Results for density and mean nearest-neighbour distance of elemental crystals

The density and mean nearest-neighbour distance of 10 elemental crystals have been calculated with rev-vdW-DF2, using VASP 6.6.1. The results are collected in the following table.

```
crystal,structure,density (g/cm³),mean nearest-neighbour distance (Å)
Sb,hcp,7.451,3.31
Sn,Fmmm,7.167,3.25
Mo,fcc,10.103,2.81
Rh,fcc,12.403,2.69
Si,Pm-3m,2.861,2.54
Ge,R-3m,5.123,2.50
Se,R-3,5.055,2.45
P,P4_2/mnm,2.857,2.08
Cl,Cmce,2.303,2.04
H,P6_3/mmc,0.135,0.75
```

Of all entries, Rh has the highest density, at 12.403 g/cm³, while H has the lowest, at 0.135 g/cm³. A tendency is seen for the mean nearest-neighbour distance to rise with the density: a higher density mostly goes with a larger mean nearest-neighbour distance. Against the trend, a higher density is found for Rh than for Sb (12.403 g/cm³ and 7.451 g/cm³), whereas the mean nearest-neighbour distance of Rh is smaller: 2.69 Å, compared with 3.31 Å.